**Calculated surface energy, mean nearest-neighbour distance and minimum direct gap for films with (110) faces**

Here we collect 20 films with (110) faces. For each, the surface energy, mean nearest-neighbour distance and minimum direct gap were calculated with PBEsol, using Quantum ESPRESSO.

| crystal | crystal structure | film | surface energy (J/m²) | mean nearest-neighbour distance (Å) | minimum direct gap (eV) |
|---|---|---|---|---|---|
| SiO2(110) | I-42d | 10.6 Å | 2.034 | 1.597 | 3.79 |
| CaC2(110) | I4/mmm | 10.8 Å | 0.427 | 1.688 | 1.54 |
| MgV2O6(110) | C2/m | 6.5 Å | 0.476 | 1.714 | 2.57 |
| TiO2(110) | I4_1/amd | 5.3 Å | 1.065 | 1.810 | 2.88 |
| HfTiO4(110) | C2/m | 3.6 Å | 0.656 | 1.875 | 3.91 |
| Ba2MgSO6(110) | Fm-3m | 11.0 Å | 1.039 | 1.944 | 1.24 |
| Zn3SO2(110) | Cmc2_1 | 10.2 Å | 0.666 | 1.997 | 1.75 |
| Ba2LiReO6(110) | Fm-3m | 11.4 Å | 0.640 | 2.061 | 1.77 |
| Zn2SO(110) | P4/mmm | 4.7 Å | 0.044 | 2.140 | 1.98 |
| Y2ScInN4(110) | P4mm | 4.7 Å | 0.997 | 2.218 | 0.87 |
| TiS2(110) | I-42d | 5.7 Å | -0.077 | 2.273 | 1.19 |
| GaP(110) | zinc blende | 3.9 Å | 0.705 | 2.283 | 1.99 |
| ZnSnP2(110) | I-42d | 4.0 Å | 0.671 | 2.354 | 1.47 |
| ZnSe(110) | zinc blende | 8.0 Å | 0.408 | 2.392 | 1.90 |
| SrF2(110) | fluorite | 12.2 Å | 0.577 | 2.437 | 5.61 |
| LiCl(110) | rock salt | 5.4 Å | 0.424 | 2.460 | 4.68 |
| MgSe(110) | zinc blende | 12.6 Å | 0.502 | 2.532 | 2.69 |
| ZnTe(110) | zinc blende | 8.6 Å | 0.333 | 2.588 | 1.86 |
| GaAgTe2(110) | I-42d | 6.7 Å | 0.299 | 2.612 | 0.95 |
| CsF(110) | rock salt | 10.5 Å | 0.273 | 2.863 | 4.47 |

For the minimum direct gap, the two extremes are SrF2(110), at 5.61 eV, and Y2ScInN4(110), at 0.87 eV. If we compare the mean nearest-neighbour distance with the minimum direct gap, no consistent pattern appears for these crystals. The mean nearest-neighbour distance of ZnSe(110) (2.392 Å) is close to that of SrF2(110) (2.437 Å). Their minimum direct gap, however, is quite different, 1.90 eV for ZnSe(110) and 5.61 eV for SrF2(110).